In VASP 6.6.1, with HSE06, the band gaps were calculated for 8 crystals of space group Imm2, and the table reports the results. Before these calculations, all structures were relaxed with r2SCAN+rVV10. Unlike the other columns, the mean atomic mass comes from the formula rather than from the calculations.

```
crystal    mean atomic mass (u)  band gap (eV)
WMo3Te6S2                   108          0.889
Mo2Te3S                     101          0.983
WMo3Se8                      92          1.440
TiMo3Se8                     81          0.000
SiGe3                        61          0.728
Ge3C                         57          0.000
B4P3N                        19          0.862
B4PN3                        15          2.262
```

No clear link between the mean atomic mass and the band gap appears among these crystals.